**Point defects in crystals that contain oxygen: maximum gap near the Fermi level and maximum atomic spin moment**

For 18 point defects in crystals that contain oxygen, the table gives the maximum gap near the Fermi level and maximum atomic spin moment that GPAW 26.7.0 yields at the PBE level. We take the crystal structures as relaxed with LDA and do not relax them again.

| crystal | crystal structure | defect | max. gap near the Fermi level (eV) | max. spin moment of an atom (μB) |
|---|---|---|---|---|
| NbAlO4 | Cmmm | As-doped, cell of 24 atoms | 0.585 | 0.30 |
| TaNbO5 | Pm | N-doped, cell of 28 atoms | 0.794 | 0.26 |
| HfSn3O8 | C2/m | N-doped, cell of 24 atoms | 1.046 | 0.31 |
| ScIn3O6 | R3 | Pb-doped, cell of 40 atoms | 1.440 | 0.19 |
| In2Si2O7 | C2/m | 14.3% N | 1.618 | 0.26 |
| SiGeN2O | Cc | N interstitial, cell of 31 atoms | 1.648 | 0.33 |
| Li2NbBiO6 | R3 | Sn-doped, cell of 40 atoms | 1.797 | 0.06 |
| MgZnO2 | P-4m2 | Zn vacancy, cell of 31 atoms | 2.285 | 0.18 |
| Zn2GeSnO6 | R3 | 25% Li | 2.465 | 0.07 |
| SnSiO4 | Cmmm | Si vacancy, cell of 23 atoms | 2.584 | 0.35 |
| Zn2Al3GaO8 | Cm | Zn vacancy (site 2 of 2), cell of 27 atoms | 2.775 | 0.29 |
| Rb3TaO8 | I-42m | F-doped, cell of 24 atoms | 2.820 | 0.20 |
| YScTa2O8 | P2 | Ta vacancy (site 2 of 2), cell of 23 atoms | 2.922 | 0.70 |
| Ga3PO7 | R3m | Ga vacancy, cell of 32 atoms | 3.364 | 0.39 |
| CsAlO2 | Fd-3m | Ge-doped, cell of 32 atoms | 3.801 | 0.15 |
| LiGaO2 | R-3m | Li vacancy, cell of 27 atoms | 4.361 | 0.07 |
| SiGeO4 | Pc | B-doped, cell of 24 atoms | 4.416 | 0.19 |
| SiO2 | P4_12_12 | 12.5% B | 5.861 | 0.14 |

The maximum gap near the Fermi level reaches its maximum for SiO2 with 12.5% B (5.861 eV) and its minimum for As-doped NbAlO4 (0.585 eV). The maximum atomic spin moment does not follow the maximum gap near the Fermi level in any clear way here. The mean maximum gap near the Fermi level reaches 1.059 eV among the 3 crystals that contain niobium and 2.894 eV among the rest.